For 6 crystals that contain magnesium, we calculated the minimum direct gaps with vdW-DF-cx, using VASP, and collect the results in the following table. All structures were taken from an earlier relaxation with r2SCAN. Unlike the other columns, the mean atomic mass does not come from the calculations but simply from the formula.

| crystal | minimum direct gap (eV) | mean atomic mass (u) |
|---|---|---|
| MgHCl (P6_3/mmc) | 3.2 | 20 |
| MgZnS2 (I-42d) | 2.7 | 38 |
| Mg2GaIn3O8 (R-3m) | 2.1 | 42 |
| Mg2TeSe (I-42d) | 2.3 | 64 |
| Mg4HgTe5 (I-4) | 1.7 | 94 |
| MgSnPb2Te4 (P2/m) | 0.4 | 133 |

The minimum direct gap is largest for MgHCl (3.2 eV) and smallest for MgSnPb2Te4 (0.4 eV). In most cases, a larger minimum direct gap goes together with a lower mean atomic mass.

Mg2TeSe is an exception to this trend: its minimum direct gap is larger than that of Mg2GaIn3O8 (2.3 eV against 2.1 eV), yet its mean atomic mass is higher (64 u against 42 u). If the table is split into the 3 crystals that contain tellurium and the others, the mean minimum direct gap is 1.5 eV for the first group and 2.7 eV for the second.